# Listing of Debye temperature, Young's modulus and density for crystals that contain copper

The Debye temperature, Young's modulus and density of 12 crystals that contain copper follow, all computed in VASP with BEEF-vdW.

| crystal | elastic Debye temperature (K) | Young's modulus (GPa) | density (g/cm³) |
|---|---|---|---|
| Hf3CuN4 (Pm-3m) | 501 | 350.7 | 11.966 |
| TaCuRu2 (Heusler) | 334 | 203.6 | 12.677 |
| Ti3Cu (Pm-3n) | 405 | 133.2 | 5.487 |
| Al4Cu2AsPSe4 (C222) | 328 | 81.0 | 4.034 |
| BaSrCu2S2F2 (P4mm) | 291 | 70.3 | 5.032 |
| CuInS2 (P-4m2) | 275 | 64.3 | 4.512 |
| AlCuTe2 (I-42d) | 233 | 59.4 | 5.002 |
| InCuSeS (Pm) | 242 | 57.8 | 4.976 |
| InCuSeS (Pmm2) | 241 | 57.3 | 4.974 |
| TiZnCu2Se2S2 (Fmm2) | 253 | 53.6 | 4.496 |
| TlCuS2 (P-4m2) | 211 | 51.2 | 5.821 |
| Al2CuAgTe4 (I-4) | 206 | 48.9 | 5.028 |

Of all entries, Hf3CuN4 has the highest Young's modulus, 350.7 GPa, and Al2CuAgTe4 the lowest, 48.9 GPa. A higher Young's modulus mostly goes with a higher Debye temperature. Exceptions exist, among them AlCuTe2 and TiZnCu2Se2S2. The Young's modulus of AlCuTe2 is higher (59.4 GPa versus 53.6 GPa), while its Debye temperature is lower (233 K versus 253 K).